### Calculated volume per atom, density of states near the Fermi level and Fermi velocity of crystals of space group P4/mmm

The following table gives the volume per atom, density of states near the Fermi level and Fermi velocity of 9 crystals of space group P4/mmm, as calculated in VASP with PBEsol.

```
crystal,volume per atom (Å³),DOS within 0.2 eV of the Fermi level (states/eV per atom),mean Fermi velocity (×10⁵ m/s)
YHfN2,12.6,0.2,9.4
In2SbAs,25.2,0.6,7.9
LaPbBi2,29.9,0.6,6.6
Al2NiRu,12.5,0.3,5.4
ScNbC2,11.4,0.2,4.7
VIr,13.5,1.1,4.5
Nb2Cu,17.5,0.7,4.5
Ti2ZnPt,15.1,1.0,2.9
TiVFe2,11.9,0.9,2.5
```

In most cases, a higher density of states near the Fermi level goes together with a lower Fermi velocity. One exception: In2SbAs has a higher density of states near the Fermi level than ScNbC2 (0.6 states/eV per atom against 0.2 states/eV per atom), while the Fermi velocity of In2SbAs is higher (7.9 ×10⁵ m/s against 4.7 ×10⁵ m/s).